**Computed density and volume per atom of crystals that contain gallium**

I calculated the density and volume per atom of 13 crystals that contain gallium with r2SCAN in the unnamed plane-wave code, and the results are in the table below. The mean atomic mass is given by the formula alone, so it is not a calculated result.

```
crystal      structure  density (g/cm³)  mean atomic mass (u)  volume per atom (Å³)
ZnGaCuIr         I-4m2             12.2                  97.7                 13.29
La2ZnGaNi8       P-6m2              8.3                  73.5                 14.63
Ga2InCuO4        P-6m2              6.7                  47.7                 11.77
V2GaC              R3m              6.5                  45.9                 11.75
AlGa2In3N6        P31m              6.2                  49.6                 13.27
Sc2GaInN4       P2_1/m              6.1                  41.3                 11.22
Ga3In2As3N2         C2              6.0                  69.2                 19.28
Ga2SbN             R3m              5.9                  68.8                 19.21
AlGaInN3            Cm              5.7                  42.3                 12.27
ScGaO3        P6_3/mmc              4.9                  32.5                 10.99
Ga2AsP             R3m              4.7                  61.3                 21.47
LiGaMo2O8          P-1              4.2                  33.0                 13.02
GaAsO4          P3_121              4.2                  34.8                 13.75
```

- The smallest volume per atom belongs to ScGaO3, at 10.99 Å³. The largest belongs to Ga2AsP, at 21.47 Å³.
- There is a general tendency for the mean atomic mass and the volume per atom to rise together, though not in every case.
- ZnGaCuIr and Ga2AsP go against this. The mean atomic mass of ZnGaCuIr is higher (97.7 u against 61.3 u), but its volume per atom is smaller than that of Ga2AsP (13.29 Å³ against 21.47 Å³).
- On average, the volume per atom is 18.17 Å³ for the 3 crystals that contain arsenic and 13.14 Å³ for the remaining ones.